We calculated substitution energy, distance to the site's neighbours and change in volume per atom for 18 fluorine-doped crystals with PBE, using VASP, and put the results in the table below.

\begin{tabular}{lrrrrr}
\hline
crystal & crystal structure & defect & substitution energy (eV) & mean distance to neighbours (Å) & change in volume (\%) \\
\hline
BaTiO3 & P4mm & F-doped, −2.4\% biaxial strain in the (001) plane, cell of 30 atoms & -0.2 & 2.35 & -5.3 \\
Y2O3 & P-3m1 & F-doped, +1\% biaxial strain in the (0001) plane, cell of 30 atoms & 1.4 & 2.70 & 0.1 \\
RuWO4 & Cmmm & F-doped, −2\% biaxial strain in the (010) plane, cell of 24 atoms & 0.3 & 2.08 & 0.1 \\
La2O3 & P-3m1 & F-doped, cell of 30 atoms & 0.9 & 2.51 & 0.5 \\
Ba2ZrHfO6 & P4/mmm & F-doped, cell of 30 atoms & 0.9 & 2.25 & 0.6 \\
Zr6CN3 & R3 & F-doped, cell of 30 atoms & -0.4 & 2.41 & 0.9 \\
ZnCdO2 & R3m & F-doped, cell of 28 atoms & -1.1 & 2.30 & 1.0 \\
YAuO2 & P6\_3/mmc & F-doped, −1.5\% biaxial strain in the (0001) plane, cell of 32 atoms & 0.9 & 2.33 & 1.1 \\
RhO2 & P4\_2/mnm & F-doped, cell of 24 atoms & -0.6 & 2.09 & 1.1 \\
IrO2 & P4\_2/mnm & F-doped, cell of 24 atoms & 0.3 & 2.10 & 1.2 \\
PbO2 & P4\_2/mnm & F-doped, cell of 24 atoms & -2.3 & 2.38 & 1.7 \\
Mg3Zn2CdO6 & P3m1 & F-doped, cell of 36 atoms & -0.2 & 2.29 & 1.8 \\
W2C & P-31m & F-doped, cell of 27 atoms & 3.1 & 2.28 & 2.1 \\
SnSiO4 & Cmmm & F-doped, cell of 24 atoms & 1.3 & 1.77 & 3.3 \\
GeSn3O8 & Pmmm & F-doped, cell of 24 atoms & -0.3 & 2.19 & 3.4 \\
Mg3SeO2 & P-3m1 & F-doped, cell of 24 atoms & 1.2 & 2.42 & 4.0 \\
MgSiO3 & R3c & F-doped, cell of 40 atoms & 2.5 & 2.10 & 4.5 \\
Si7C & P-43m & F-doped, cell of 32 atoms & -2.4 & 2.81 & 5.1 \\
\hline
\end{tabular}

If you try to line up substitution energy against distance to the site's neighbours here, no pattern really shows up. The range of distance to the site's neighbours runs from 1.77 Å for F-doped SnSiO4 up to 2.81 Å for F-doped Si7C.

All defects are taken as neutral. Their energies refer to exchanging atoms with the pure elements.